**Point defects in crystals that contain cadmium and their calculated gap between filled and empty levels and maximum atomic spin moment**

Listed here are 7 point defects in crystals that contain cadmium together with their gap between filled and empty levels and maximum atomic spin moment, which were computed with HSEsol using VASP 6.6.1. The crystal structures used here had been relaxed beforehand with r2SCAN.

```
crystal      crystal structure                        defect  gap between filled and empty levels (eV)  max. spin moment of an atom (μB)
CdHgSeS                    R3m  Cd vacancy, cell of 27 atoms                                     0.043                              0.22
Cr2CdS4                 spinel                       6.25% P                                     0.000                              3.13
ZnCdTe2                    R3m  Cd vacancy, cell of 27 atoms                                     0.027                              0.23
Cd2TeSe                  P-4m2     V-doped, cell of 32 atoms                                     0.398                              2.20
Mg4CdO5                  I-4m2                         20% N                                     0.000                              0.72
Mg3Cd3Te5Se               P3m1    Sb-doped, cell of 36 atoms                                     0.000                              0.22
MgZn2CdO4                  R3m  Cd vacancy, cell of 31 atoms                                     0.995                              0.57
```

The values give no clear sign that the gap between filled and empty levels depends on the maximum atomic spin moment here.